The table below lists the maximum gap near the Fermi level and change in volume per atom of 8 point defects in crystals that contain silicon, all calculated with PBE in CP2K.

| crystal | crystal structure | defect | max. gap near the Fermi level (eV) | change in volume (%) |
|---|---|---|---|---|
| LuNbSi2O8 | I-4m2 | In-doped, cell of 48 atoms | 3.00 | 3.4 |
| Cd4SiSnO8 | F-43m | 25% Al | 0.73 | -5.1 |
| Si | diamond | Ga-doped, cell of 32 atoms | 0.57 | 0.5 |
| Si5Ge | P3m1 | C-doped, cell of 36 atoms | 0.51 | -3.8 |
| Si2Ge | P3m1 | Ga-doped, cell of 24 atoms | 0.40 | 0.7 |
| SiGe | zinc blende | 6.25% Bi | 0.35 | 2.9 |
| Si8Ge3C5 | P-4 | B-doped, cell of 32 atoms | 0.32 | 1.2 |
| Si4Ge5Sn | Cm | Bi-doped, cell of 30 atoms | 0.21 | 2.8 |

At one end of the range lies In-doped LuNbSi2O8, with a change in volume per atom of 3.4 %. At the other lies Cd4SiSnO8 with 25% Al, with -5.1 %. As far as this table shows, the maximum gap near the Fermi level cannot be told from the change in volume per atom.